This table collects calculated density, formation energy and volume per atom for 16 crystals of space group Cmmm, obtained with HSE06 as implemented in the unnamed code. No calculation is needed for the mean atomic mass, which is determined by the formula.

| crystal | density (g/cm³) | formation energy (eV/atom) | mean atomic mass (u) | volume per atom (Å³) |
|---|---|---|---|---|
| Al3Ir5 | 15.77 | -0.74 | 130.26 | 13.72 |
| Al3Au5 | 13.42 | -0.27 | 133.22 | 16.48 |
| TaNbMo4 | 11.28 | -0.17 | 109.61 | 16.14 |
| ZrHf2N | 10.83 | -0.99 | 115.55 | 17.72 |
| TiTaMo4 | 10.71 | -0.17 | 102.10 | 15.83 |
| V5Ir | 9.48 | -0.41 | 74.49 | 13.04 |
| Al3Rh5 | 9.25 | -0.96 | 74.44 | 13.37 |
| Zn2CdCo6Si3 | 8.30 | -0.04 | 56.75 | 11.35 |
| Ta2O5 | 7.63 | -2.94 | 63.13 | 13.73 |
| Al6Co2RhRu3 | 7.56 | -0.81 | 57.16 | 12.56 |
| Zr3NbC4 | 6.96 | -0.96 | 51.83 | 12.36 |
| AlWSe4 | 6.51 | -0.31 | 87.78 | 22.38 |
| V4C3O | 6.01 | -0.91 | 31.98 | 8.83 |
| SrCu2O3 | 5.46 | -1.25 | 43.78 | 13.31 |
| Al7Ir | 5.23 | -0.27 | 47.64 | 15.14 |
| Ta2S5 | 4.98 | -0.68 | 74.60 | 24.88 |

- Where the volume per atom is larger, the mean atomic mass is in most cases higher too.
- This does not hold for Al7Ir and V5Ir. The volume per atom of Al7Ir is larger (15.14 Å³ against 13.04 Å³), while its mean atomic mass is lower (47.64 u against 74.49 u).
- For volume per atom, the extremes are Ta2S5 with 24.88 Å³ and V4C3O with 8.83 Å³.
- With almost equal volume per atom, 13.72 Å³ for Al3Ir5 and 13.73 Å³ for Ta2O5, the two differ clearly in mean atomic mass: 130.26 u against 63.13 u.